# Calculated density of states near the Fermi level, Fermi velocity, maximum atomic spin moment and degree of spin polarisation near the Fermi level of crystals that contain manganese

Given: the density of states near the Fermi level, Fermi velocity, maximum atomic spin moment and degree of spin polarisation near the Fermi level of 13 crystals that contain manganese, as calculated with PBEsol in FLEUR MaX-R8.1. Structures: relaxed with PBE before the calculations reported here.

```
crystal                DOS within 0.2 eV of the Fermi level (states/eV per atom)  mean Fermi velocity (×10⁵ m/s)  max. spin moment of an atom (μB)  degree of spin polarisation (%)
MnMoP2 (P-3m1)                                                             0.518                            3.79                             1.652                             1.25
MnCoNiPt (Pmmm)                                                            1.297                            2.40                             3.145                             2.89
MnAl2Cu (P4/mmm)                                                           0.410                            4.39                             2.205                             4.56
MnCoPdPt (P4mm)                                                            1.378                            2.32                             3.156                            14.35
MnAl2Ag (P4/mmm)                                                           0.469                            4.01                             2.049                            15.12
MnNi3 (Pmmm)                                                               1.319                            1.95                             3.079                            21.17
MnFeNi2 (I-4m2)                                                            0.783                            2.85                             3.150                            28.06
TaMn (Cmmm)                                                                1.026                            3.95                             0.751                            35.90
MnCoPdPt (Pmm2)                                                            0.871                            2.91                             3.575                            43.81
MnCd2Cu (P4/mmm)                                                           0.626                            4.82                             3.800                            50.85
MnNi (P4/mmm)                                                              0.733                            3.37                             3.459                            59.73
MnFeCo2 (P4/mmm)                                                           0.594                            2.83                             2.971                            63.23
MnPtSb (half-Heusler)                                                      0.315                            6.86                             3.842                            65.15
```

Crystals with a higher Fermi velocity mostly have a lower density of states near the Fermi level. TaMn and MnFeCo2 go against it. Although the Fermi velocity of TaMn (3.95 ×10⁵ m/s) is higher than that of MnFeCo2 (2.83 ×10⁵ m/s), its density of states near the Fermi level (1.026 states/eV per atom) is higher than the 0.594 states/eV per atom of MnFeCo2.

The 4 crystals that contain cobalt have a mean density of states near the Fermi level of 1.035 states/eV per atom, the others one of 0.689 states/eV per atom. With almost equal Fermi velocity, 4.01 ×10⁵ m/s for MnAl2Ag and 3.95 ×10⁵ m/s for TaMn, the two still differ clearly in density of states near the Fermi level, 0.469 states/eV per atom against 1.026 states/eV per atom. At 1.378 states/eV per atom, the density of states near the Fermi level of MnCoPdPt (P4mm) is the highest. At 0.315 states/eV per atom, that of MnPtSb is the lowest.